VASP was used with r2SCAN+D4 to calculate band gap, effective electron mass and mean nearest-neighbour distance. The calculations cover 11 crystals of two elements. The table below gives the results.

| crystal | structure | band gap (eV) | electron mass (mₑ) | mean nearest-neighbour distance (Å) |
|---|---|---|---|---|
| K2Se | antifluorite | 2.564 | 0.3 | 3.3167 |
| CdTe | zinc blende | 1.198 | 0.1 | 2.8276 |
| AlSb | zinc blende | 1.476 | 0.3 | 2.6685 |
| Li2Se | antifluorite | 3.448 | 0.4 | 2.5808 |
| AlSe | C2/m | 1.560 | 0.4 | 2.4500 |
| AlP | wurtzite | 2.295 | 0.3 | 2.3602 |
| Mg2C | antifluorite | 1.113 | 0.3 | 2.3396 |
| MgO | rock salt | 5.804 | 0.4 | 2.0924 |
| LiF | rock salt | 10.695 | 0.9 | 1.9852 |
| BP | zinc blende | 1.422 | 0.3 | 1.9555 |
| AlN | wurtzite | 5.002 | 0.3 | 1.8821 |

In this table, a larger effective electron mass tends to go with a larger band gap. The tendency has exceptions. The tendency does not hold for every pair. For AlSe, the effective electron mass is larger than for AlN (0.4 mₑ and 0.3 mₑ), but the band gap is smaller (1.560 eV and 5.002 eV).